The table below lists the density, volume per atom and basal-plane lattice thermal conductivity at 300 K of 14 crystals that contain germanium, as calculated with PET-MAD-S 1.6 in UPET. The mean atomic mass listed here is derived from the formula, not computed by the workflow.

| crystal | structure | density (g/cm³) | volume per atom (Å³) | mean atomic mass (u) | basal-plane lattice thermal conductivity at 300 K (W/(m K)) |
|---|---|---|---|---|---|
| Si7Ge | R3m | 2.73 | 20.5 | 33.7 | 87.85 |
| Si3Ge | P-4m2 | 3.14 | 20.8 | 39.2 | 90.59 |
| Si2Ge | I-4m2 | 3.40 | 21.0 | 42.9 | 84.95 |
| GeSe2 | I-42d | 4.55 | 28.1 | 76.9 | 3.80 |
| CuGeAsS | R3m | 4.99 | 20.2 | 60.8 | 10.86 |
| Si3Ge4Pb | R3m | 5.08 | 23.8 | 72.7 | 20.23 |
| Ge5Sn3 | R3m | 5.40 | 27.6 | 89.9 | 11.39 |
| GeO2 | I4_1/amd | 5.61 | 10.3 | 34.9 | 35.69 |
| Ge2SiN4 | R3m | 5.85 | 9.3 | 32.8 | 37.58 |
| Zr3Ge3N8 | R-3m | 6.07 | 11.8 | 43.1 | 5.72 |
| Ge5SnN8 | R-3m | 6.73 | 10.5 | 42.4 | 27.94 |
| Ge2SnN4 | R3m | 6.89 | 11.0 | 45.7 | 20.15 |
| HfGe2SnO8 | I-4 | 7.64 | 10.3 | 47.5 | 7.32 |
| HfGe2N4 | R3m | 8.13 | 11.1 | 54.3 | 6.17 |

The two properties tend to move in opposite directions: where the basal-plane lattice thermal conductivity at 300 K is higher, the mean atomic mass is usually lower. Not every pair fits the tendency. The basal-plane lattice thermal conductivity at 300 K of Si3Ge4Pb (20.23 W/(m K)) is higher than that of Zr3Ge3N8 (5.72 W/(m K)), but the mean atomic mass of Si3Ge4Pb, 72.7 u, is higher than the 43.1 u found for Zr3Ge3N8. A similar basal-plane lattice thermal conductivity at 300 K, 20.23 W/(m K) for Si3Ge4Pb and 20.15 W/(m K) for Ge2SnN4, does not lead to a similar mean atomic mass here: the values are 72.7 u and 45.7 u.